This file holds mean nearest-neighbour distances for 6 crystals of 5 elements. The values come from vdW-DF3-opt2 calculations run in Quantum ESPRESSO 7.5. Unlike the other values, the mean atomic mass does not come from the calculations. It is fixed by the formula.

```
crystal               mean nearest-neighbour distance (Å)  mean atomic mass (u)
ZnAu2SiSe2S2 (C2)                                   2.303                  88.7
ZnCu2SiSe2S2 (C2)                                   2.257                  55.3
In4CuAgAs2Te4 (C222)                                2.642                 107.6
ZnAg2SiSe2S2 (C2)                                   2.311                  66.4
Li2ZnSiSe2S2 (C2)                                   2.274                  41.2
Zn3Al3SbAs2Se3 (Cm)                                 2.462                  65.5
```

- Sorting by mean atomic mass roughly sorts by mean nearest-neighbour distance too. Crystals with a higher mean atomic mass mostly have a larger mean nearest-neighbour distance.
- One exception is ZnAu2SiSe2S2. It has a higher mean atomic mass than Zn3Al3SbAs2Se3 (88.7 u against 65.5 u), but its mean nearest-neighbour distance is smaller (2.303 Å against 2.462 Å).
- Going down the group for one element, the mean nearest-neighbour distance changes direction along the way: ZnCu2SiSe2S2 2.257 Å, ZnAg2SiSe2S2 2.311 Å, ZnAu2SiSe2S2 2.303 Å.